Calculated maximum zone-centre phonon frequency without LO shift, mean nearest-neighbour distance, bulk modulus and density of states near the Fermi level for crystals that contain gold

Listed here are 9 crystals that contain gold together with their maximum zone-centre phonon frequency without LO shift, mean nearest-neighbour distance, bulk modulus and density of states near the Fermi level. The values were computed with HSE06 in the unnamed code.

```
crystal    structure  max. phonon at Γ, no LO shift (cm⁻¹)  mean nearest-neighbour distance (Å)  bulk modulus (GPa)  DOS within 0.2 eV of the Fermi level (states/eV per atom)
La2CuAu       P4/mmm                                   113                               3.2269                  58                                                      0.577
AuPb       NiAs type                                   142                               2.9009                  67                                                      0.344
Au4W            I4/m                                   151                               2.8158                 189                                                      0.699
NiAu2Sn       P4/mmm                                   156                               2.7894                 137                                                      0.342
In4AuPd       P4/mmm                                   161                               2.7888                  79                                                      0.291
BaAl2AuGe       I4mm                                   284                               2.7609                  67                                                      0.268
Al3Au5          Cmmm                                   283                               2.7183                 138                                                      0.178
GaAu5P        P4/mmm                                   163                               2.6842                 116                                                      0.283
NiAuSnSb        P3m1                                   214                               2.6341                 103                                                      0.322
```

Among these crystals the mean nearest-neighbour distance is largest for La2CuAu (3.2269 Å) and smallest for NiAuSnSb (2.6341 Å). In general, the mean nearest-neighbour distance is smaller where the maximum zone-centre phonon frequency without LO shift is higher. BaAl2AuGe and GaAu5P do not follow the tendency. The maximum zone-centre phonon frequency without LO shift is 284 cm⁻¹ for BaAl2AuGe and 163 cm⁻¹ for GaAu5P, so higher for BaAl2AuGe, while the mean nearest-neighbour distance of BaAl2AuGe (2.7609 Å) is larger than that of GaAu5P (2.6842 Å).